**Band gap and ionisation energy: values for films with (11-20) faces**

This table collects calculated band gap and ionisation energy for 13 films with (11-20) faces. All values come from HSE06 calculations carried out in the unnamed code. The crystal structures had previously been relaxed with PBE.

\begin{tabular}{lrrrr}
\hline
crystal & crystal structure & film & band gap (eV) & ionisation energy (eV) \\
\hline
RbTlSnF6(11-20) & P3m1 & 12.4 Å & 6.204 & 8.62 \\
MgSnO3(11-20) & R-3 & 8.0 Å & 2.802 & 7.84 \\
KSbO3(11-20) & R-3 & 11.0 Å & 3.905 & 7.48 \\
Zn2SeS(11-20) & – & 8 Å, S at the surface & 3.222 & 6.68 \\
MgZn3Se2S2(11-20) & P3m1 & 10.0 Å & 3.206 & 6.51 \\
ScAlMgO4(11-20) & R3m & 4.9 Å & 4.700 & 6.40 \\
Zn2TeSe(11-20) & – & 8 Å, Te at the surface & 3.103 & 6.17 \\
In4CdAs4S(11-20) & R3m & 4.3 Å & 2.158 & 5.59 \\
HgZnTe2(11-20) & R3m & 11.3 Å & 1.526 & 5.53 \\
Ga5As4P(11-20) & R3m & 8.1 Å & 1.737 & 5.46 \\
In2AsP(11-20) & R3m & 6.4 Å & 1.155 & 5.43 \\
In4SbAs3(11-20) & P3m1 & 11.1 Å & 1.102 & 5.15 \\
YScInN3(11-20) & P3m1 & 8.4 Å & 1.545 & 3.95 \\
\hline
\end{tabular}

A larger band gap generally goes with a higher ionisation energy in this table, with some exceptions. One exception is ScAlMgO4(11-20): its band gap of 4.700 eV is larger than the 2.802 eV of MgSnO3(11-20), but its ionisation energy, 6.40 eV, is lower than that of MgSnO3(11-20), 7.84 eV.